**A survey of sheets that contain vanadium: computed mean nearest-neighbour distance and work function**

The following table reports calculated values of the mean nearest-neighbour distance and work function for 11 sheets that contain vanadium, obtained at the PBE level in VASP.

| crystal | mean nearest-neighbour distance (Å) | work function (eV) |
|---|---|---|
| V2NiS5 | 2.266 | 5.697 |
| V2ReMoS8 | 2.361 | 5.757 |
| VMo2S6 | 2.373 | 5.551 |
| VWS4 | 2.374 | 5.848 |
| TiVS4 | 2.383 | 5.709 |
| VSeS | 2.386 | 5.193 |
| HfVSe2S2 | 2.479 | 5.579 |
| VGe2As | 2.504 | 4.416 |
| VWSe4 | 2.521 | 5.337 |
| Hf2VSe6 | 2.604 | 5.502 |
| VTe2 | 2.708 | 4.563 |

- The work function spans the range from 4.416 eV for VGe2As to 5.848 eV for VWS4.
- Taken together, the entries show the work function falling as the mean nearest-neighbour distance grows in most cases, so that a larger mean nearest-neighbour distance mostly goes with a smaller work function.
- One departure from the trend concerns VWS4 and V2NiS5. Although the mean nearest-neighbour distance of VWS4 is larger, at 2.374 Å compared with 2.266 Å, its work function is larger, 5.848 eV against 5.697 eV.